# Crystals of space group Pmm2: effective hole mass and band gap

Here we have calculated the effective hole mass and band gap for 7 crystals of space group Pmm2, using PBEsol as the method and SIESTA 5.4.2 as the program, and collected the results in a table. The geometry of each crystal was taken from a previous relaxation, which used PBE as its method. One column needs no calculation at all: the mean atomic mass comes straight from the formula of each crystal.

| crystal | hole mass (mₑ) | band gap (eV) | mean atomic mass (u) |
|---|---|---|---|
| Sr2HfTiO6 | 1.35 | 2.49 | 49.76 |
| Hf3SnO8 | 1.38 | 2.47 | 65.18 |
| TaNbO5 | 1.90 | 1.46 | 50.55 |
| Si3SnO8 | 1.40 | 2.86 | 27.58 |
| Ta2O5 | 1.78 | 1.80 | 63.13 |
| Al3AsP2 | 0.41 | 1.16 | 36.30 |
| Ta3NbO10 | 1.78 | 1.58 | 56.84 |

The band gap and the effective hole mass do not seem to follow each other in any clear way for the crystals listed. Among the crystals listed, 3 contain tantalum. Their band gap averages 1.61 eV, compared with 2.25 eV for the others.